## Selected films that contain germanium and their calculated work function, mean nearest-neighbour distance, density of states near the Fermi level and surface energy

This table gives calculated values of the work function, mean nearest-neighbour distance, density of states near the Fermi level and surface energy for 9 films that contain germanium. The calculations used LDA and were carried out in Quantum ESPRESSO 7.5.

```
crystal         crystal structure    film  work function (eV)  mean nearest-neighbour distance (Å)  DOS within 0.2 eV of the Fermi level (states/eV per atom)  surface energy (J/m²)
PtIrGe2(100)               Pmn2_1   9.1 Å                5.08                               2.4287                                                      0.495                  1.939
MnGe(001)                   P2_13   4.6 Å                4.66                               2.3538                                                      0.717                  1.835
Pd2Pt4Ge3(010)               Amm2  17.4 Å                5.32                               2.4646                                                      0.273                  1.747
Pd2Ge(10-10)                P-62m  17.3 Å                5.02                               2.4744                                                      0.261                  1.731
Pt2SiGe(100)               Pmn2_1   7.2 Å                5.08                               2.3866                                                      0.405                  1.657
MnCrGe2(110)              Heusler   4.1 Å                4.90                               2.5285                                                      0.755                  1.209
LaAlGe(110)                I4_1md   7.6 Å                3.79                               2.6622                                                      0.504                  1.201
CaZnBeGe2(100)             P4/nmm   8.1 Å                4.21                               2.4676                                                      0.260                  1.058
BaZrGe2(100)               Pmn2_1   7.8 Å                3.04                               2.7446                                                      0.505                  0.792
```

The mean nearest-neighbour distance ranges from 2.3538 Å for MnGe(001) to 2.7446 Å for BaZrGe2(100). The mean nearest-neighbour distance and the surface energy vary largely in opposite directions: a larger mean nearest-neighbour distance usually coincides with a lower surface energy. Pd2Pt4Ge3(010) and Pt2SiGe(100) do not follow the tendency. The mean nearest-neighbour distance is 2.4646 Å for Pd2Pt4Ge3(010) and 2.3866 Å for Pt2SiGe(100), so larger for Pd2Pt4Ge3(010), while the surface energy of Pd2Pt4Ge3(010) (1.747 J/m²) is higher than that of Pt2SiGe(100) (1.657 J/m²). For Pd2Pt4Ge3(010) the mean nearest-neighbour distance is 2.4646 Å and for CaZnBeGe2(100) it is 2.4676 Å, almost the same value, while the surface energy amounts to 1.747 J/m² for the former and 1.058 J/m² for the latter.